Calculations with LDA in Quantum ESPRESSO give the formation energy and band gap for the 11 crystals that contain germanium in the table below. Unlike the other columns, the mean atomic mass needs no calculation of this kind, since the formula alone fixes it.

```
crystal       structure  formation energy (eV/atom)  band gap (eV)  mean atomic mass (u)
SiGePb2             R3m                       0.241          0.000                128.78
TiPtGe     half-Heusler                      -0.914          0.888                105.19
Si2Ge5C            P3m1                       0.290          0.000                 53.92
CaZnBeGe2        P4/nmm                      -0.384          0.000                 51.95
SiGe        zinc blende                       0.012          0.437                 50.36
Zr2GeSnO8          Immm                      -2.831          1.863                 41.81
Si4GePbN8           R3m                      -0.651          0.913                 36.02
Si4GeC             Imm2                       0.299          0.000                 32.83
Si5Ge2C3           Imm2                       0.526          0.000                 32.17
SiGeN2O              Cm                      -1.419          3.685                 28.95
Na4SiGeO6            Cm                      -2.333          3.459                 24.06
```

Crystals with a larger band gap mostly have a lower formation energy. One exception: SiGeN2O has a larger band gap than Zr2GeSnO8 (3.685 eV against 1.863 eV), while its formation energy is higher (-1.419 eV/atom against -2.831 eV/atom). The mean band gap is 3.002 eV for the 3 crystals that contain oxygen and 0.280 eV for all the others.

Keep in mind that LDA tends to give band gaps below those found in measurements.